**Computed mean nearest-neighbour distance and band gap of crystals that contain boron**

Here we look at 9 crystals that contain boron. For each one the table gives mean nearest-neighbour distance and band gap, calculated with rVV10 using VASP 6.6.1.

| crystal | structure | mean nearest-neighbour distance (Å) | band gap (eV) |
|---|---|---|---|
| B2PN | P3m1 | 1.709 | 0.753 |
| BN | zinc blende | 1.575 | 4.663 |
| Al2In2BN5 | R3m | 1.849 | 0.581 |
| AlB5As6 | P-62m | 2.013 | 0.394 |
| B4C | R-3m | 1.621 | 1.579 |
| RuBN2 | P-6m2 | 1.754 | 0.000 |
| FeBN2 | P-6m2 | 1.638 | 0.000 |
| TlCu2BSe4 | I-4 | 2.286 | 0.000 |
| BN | P6_3/mmc | 1.452 | 3.560 |

The band gap and the mean nearest-neighbour distance tend to move in opposite directions. A crystal with a larger band gap usually has a smaller mean nearest-neighbour distance. Not every pair fits. Compare Al2In2BN5 (band gap 0.581 eV, mean nearest-neighbour distance 1.849 Å) with FeBN2 (band gap 0.000 eV, mean nearest-neighbour distance 1.638 Å). The band gap is larger for Al2In2BN5, and yet the mean nearest-neighbour distance is larger. The same kind of exception appears for AlB5As6 and RuBN2. Although AlB5As6 has the larger band gap of the two (0.394 eV against 0.000 eV), its mean nearest-neighbour distance of 2.013 Å is larger than that of RuBN2, which is 1.754 Å.